Elastic constant C44, longitudinal speed of sound and minimum direct gap in crystals of three elements

We use VASP to calculate, with PBEsol, the elastic constant C44, longitudinal speed of sound and minimum direct gap of 15 crystals of three elements. The table collects the results.

| crystal | structure | C44 (GPa) | longitudinal speed of sound (km/s) | minimum direct gap (eV) |
|---|---|---|---|---|
| Na2MgF4 | I4/mmm | 26.50 | 6.10 | 6.010 |
| AlGaO3 | R3c | 109.21 | 8.64 | 3.973 |
| Cs3CdCl5 | I4/mcm | 9.89 | 2.44 | 3.554 |
| ScNO4 | I4_1/amd | 72.21 | 7.77 | 3.359 |
| Cs3TaO8 | I-42m | 8.36 | 2.96 | 3.355 |
| Si7PbC8 | F-43m | 194.42 | 9.35 | 1.502 |
| Tl2MoO6 | P-31m | 52.71 | 5.23 | 1.169 |
| AlCuTe2 | I-42d | 34.01 | 4.14 | 1.146 |
| BaHfN2 | P4/nmm | 33.64 | 4.59 | 1.122 |
| In2BrCl | R-3m | 13.08 | 2.58 | 0.890 |
| MgPb2S3 | P-3m1 | 45.85 | 4.11 | 0.709 |
| ZnCd2Se3 | I-4m2 | 25.57 | 3.81 | 0.616 |
| Cd3HgS4 | P-4m2 | 25.58 | 3.90 | 0.561 |
| AlGa4Sb5 | R3m | 27.20 | 4.20 | 0.156 |
| Sr3SbN | Pm-3m | 38.68 | 4.65 | 0.148 |

The longitudinal speed of sound and the elastic constant C44 mostly go up together in this table. Compare Na2MgF4 and MgPb2S3. The longitudinal speed of sound of Na2MgF4 is higher, 6.10 km/s against 4.11 km/s, but its elastic constant C44 is lower: 26.50 GPa against 45.85 GPa. The mean longitudinal speed of sound comes to 3.38 km/s for the 3 crystals that contain cadmium, against 5.36 km/s for the rest. Of all entries, Si7PbC8 shows the highest longitudinal speed of sound (9.35 km/s), while Cs3CdCl5 shows the lowest longitudinal speed of sound (2.44 km/s).